# Calculated elastic constant C33 and volume per atom for crystals that contain cadmium

The following table gives elastic constant C33 and volume per atom for 14 crystals that contain cadmium, as calculated by MACE at the MACE-MPA-0 level.

| crystal | C33 (GPa) | volume per atom (Å³) |
|---|---|---|
| CdPbTe2 (P3m1) | 43.6 | 42.49 |
| CdSnSb2 (I-42d) | 47.7 | 35.90 |
| CaAlCd (P-62m) | 57.7 | 24.21 |
| MgCd4S5 (R3m) | 85.1 | 25.65 |
| MgCdCuO3 (P3m1) | 104.7 | 13.48 |
| Sc2CdSi2O8 (P-3c1) | 109.7 | 14.67 |
| MgCd3O4 (P3m1) | 147.1 | 15.84 |
| ZnCd2Ag4Pd (R-3m) | 149.0 | 17.92 |
| CdCuSn2O6 (R3) | 153.4 | 12.62 |
| MgZn4CdO6 (P3m1) | 185.1 | 13.06 |
| Be4CdAu3 (R3) | 190.4 | 13.29 |
| Hf2ZnCdO6 (R3) | 194.3 | 12.66 |
| Zn5CdO6 (P3m1) | 196.9 | 13.10 |
| Cd2SiGeO6 (R3) | 231.7 | 11.27 |

In most cases, the larger the volume per atom, the lower the elastic constant C33. ZnCd2Ag4Pd departs from the tendency relative to MgCdCuO3: volume per atom 17.92 Å³ against 13.48 Å³, elastic constant C33 149.0 GPa against 104.7 GPa. Its elastic constant C33 is thus higher although its volume per atom is larger.

Volume per atom is almost equal for MgCdCuO3 (13.48 Å³) and Be4CdAu3 (13.29 Å³), whereas elastic constant C33 is 104.7 GPa and 190.4 GPa respectively. Of all entries, Cd2SiGeO6 has the highest elastic constant C33, at 231.7 GPa, and CdPbTe2 the lowest, at 43.6 GPa. Mean elastic constant C33: 165.4 GPa for the 8 crystals that contain oxygen, 95.6 GPa for the rest.